This table brings together 17 crystals that contain gold and reports their longitudinal speed of sound and Young's modulus, which we compute with SevenNet-l3i5 in SevenNet. We derive the mean atomic mass from the formula rather than from the calculations.

| crystal | structure | longitudinal speed of sound (km/s) | mean atomic mass (u) | Young's modulus (GPa) |
|---|---|---|---|---|
| Al4AgAu3O8 | Imm2 | 5.46 | 58.4 | 168.22 |
| Al2AgAuO4 | C2/m | 5.67 | 52.9 | 165.24 |
| AuPd3 | Cu3Au type | 4.05 | 129.1 | 125.50 |
| Au3Pd5 | I4/mmm | 3.89 | 140.4 | 119.30 |
| NaSr2AuO4 | P4/mmm | 4.50 | 57.4 | 99.99 |
| TiCoAuMo | P4mm | 4.35 | 99.9 | 98.46 |
| CuAu3 | Cu3Au type | 3.20 | 163.6 | 65.98 |
| Ni3Ag2AuSn2 | Pmm2 | 3.82 | 103.3 | 63.27 |
| CaLiAlAu | F-43m | 3.40 | 67.7 | 36.19 |
| LiMg2Au | R-3m | 3.19 | 63.1 | 29.75 |
| Ag3AuSn4 | Cmce | 2.96 | 124.4 | 27.80 |
| InCoAu2Bi | P3m1 | 2.07 | 155.3 | 23.61 |
| NiAuSn8 | C222 | 2.66 | 120.5 | 23.49 |
| NaAu7O4 | C2/m | 2.55 | 122.1 | 21.33 |
| AlGa3Au2 | Pn-3m | 3.07 | 105.0 | 18.42 |
| NaAuO | Cmme | 2.73 | 78.7 | 17.50 |
| Ag2Au6Sn | Imm2 | 2.73 | 168.5 | 16.54 |

On the whole, the longitudinal speed of sound grows with the Young's modulus: where the Young's modulus is higher, the longitudinal speed of sound is mostly higher too. InCoAu2Bi and NaAuO run against this trend: InCoAu2Bi has the higher Young's modulus (23.61 GPa against 17.50 GPa), yet its longitudinal speed of sound is lower, 2.07 km/s against 2.73 km/s. Another pair runs against the tendency. Although NaAu7O4 shows the higher Young's modulus (21.33 GPa, compared with 16.54 GPa for Ag2Au6Sn), its longitudinal speed of sound of 2.55 km/s is lower than that of Ag2Au6Sn (2.73 km/s).